Young's modulus, bulk modulus and minimum optical phonon frequency of crystals of four elements

Below are 8 crystals of four elements with their Young's modulus, bulk modulus and minimum optical phonon frequency, calculated with SevenNet-0 using SevenNet 0.13.0.

| crystal | Young's modulus (GPa) | bulk modulus (GPa) | min. optical phonon at Γ (cm⁻¹) |
|---|---|---|---|
| Ba2TiPbO6 (Fm-3m) | 172 | 112.5 | 63.60 |
| Co2Pt2Si3Ge (Pm) | 118 | 161.8 | 62.92 |
| PdPt3SiGe3 (Pm) | 46 | 135.7 | 17.61 |
| Ni2PtRuSi4 (Pm) | 126 | 163.6 | 80.81 |
| Zn2SnPbAs4 (Ama2) | 34 | 49.0 | 31.49 |
| Al3NiRhIr (P3m1) | 70 | 190.3 | 91.31 |
| Ta2VRu3Si3 (Amm2) | 120 | 215.8 | 67.66 |
| Co2Ni2RuSi10 (R-3m) | 53 | 168.5 | 41.90 |

The range of Young's modulus runs from 34 GPa for Zn2SnPbAs4 up to 172 GPa for Ba2TiPbO6. Ordering the crystals by rising Young's modulus puts them roughly in order of rising minimum optical phonon frequency too. Ba2TiPbO6 and Al3NiRhIr are an exception. Ba2TiPbO6 has a higher Young's modulus than Al3NiRhIr (172 GPa and 70 GPa), but a lower minimum optical phonon frequency (63.60 cm⁻¹ and 91.31 cm⁻¹).

Some of these crystals exist only on paper. Whether the others can all be made is not something these calculations show.